Table: ionisation energy, band gap and surface energy of films with (010) faces

For 9 films with (010) faces, the table lists ionisation energy, band gap and surface energy. These are calculated values, obtained with PBEsol in GPAW.

| crystal | crystal structure | film | ionisation energy (eV) | band gap (eV) | surface energy (J/m²) |
|---|---|---|---|---|---|
| Li4BrCl3(010) | C2/m | 5.5 Å | 6.1 | 4.34 | 0.39 |
| SiGeO4(010) | Pc | 14.1 Å | 8.0 | 2.96 | 1.57 |
| CsI3(010) | Pnma | 6.8 Å | 5.8 | 1.94 | 0.06 |
| MgSnO2(010) | P2_1/m | 3.5 Å | 4.8 | 1.77 | 0.77 |
| Ag2S(010) | Cmcm | 6.9 Å | 5.8 | 1.53 | 0.23 |
| MgCd3S4(010) | P2_1/m | 3.8 Å | 5.5 | 1.22 | 0.57 |
| YSc2In2N5(010) | Immm | 9.3 Å | 4.0 | 0.90 | 1.03 |
| Na3AlGeSe(010) | Ima2 | 13.8 Å | 2.6 | 0.48 | 0.27 |
| TiPdSi2(010) | Pmc2_1 | 4.8 Å | 4.8 | 0.18 | 1.44 |

The band gap is largest for Li4BrCl3(010), at 4.34 eV, and smallest for TiPdSi2(010), at 0.18 eV. Broadly, the larger the band gap, the higher the ionisation energy, though the rule is not strict. There are exceptions, such as MgSnO2(010) compared with MgCd3S4(010). The band gap is larger for MgSnO2(010), at 1.77 eV rather than 1.22 eV, and yet the ionisation energy is lower, at 4.8 eV rather than 5.5 eV.